The minimum optical phonon frequency, volume per atom and formation energy of 9 crystals that contain titanium were calculated with r2SCAN by means of the unnamed code. The values are reported in the table below.

```
crystal    structure  min. optical phonon at Γ (cm⁻¹)  volume per atom (Å³)  formation energy (eV/atom)
Li2TiAl      Heusler                              242                 14.69                        0.09
TiMo3           Immm                              185                 15.62                       −0.14
TiNbAl6         Cmmm                              170                 15.72                       −0.46
TiAlPt2       P4/mmm                               81                 14.77                       −1.03
ZrTi3N2         Amm2                               75                 13.23                       −1.41
KLaTiO4       P4/nmm                               61                 14.19                       −3.27
BaCaTi2O6       Amm2                               23                 12.26                       −3.40
ZrTiNi2      Heusler                              −36                 14.86                       −0.30
Sr2TiNbO6     P4/mmm                              −69                 12.58                       −3.29
```

The values of the minimum optical phonon frequency extend from −69 cm⁻¹, obtained for Sr2TiNbO6, up to 242 cm⁻¹, obtained for Li2TiAl. In general, a higher minimum optical phonon frequency is accompanied by a higher formation energy, although the relation is not strict. An exception is provided by ZrTi3N2 and ZrTiNi2. The minimum optical phonon frequency is higher for ZrTi3N2, at 75 cm⁻¹ compared with −36 cm⁻¹, yet the formation energy of ZrTi3N2 is lower, at −1.41 eV/atom compared with −0.30 eV/atom. When the 3 crystals that contain aluminium are taken separately, their minimum optical phonon frequencies average 164 cm⁻¹. The other crystals average 40 cm⁻¹. A negative entry in the table of phonon frequencies is to be read as an imaginary frequency. Where one occurs, the structure is not stable in this form.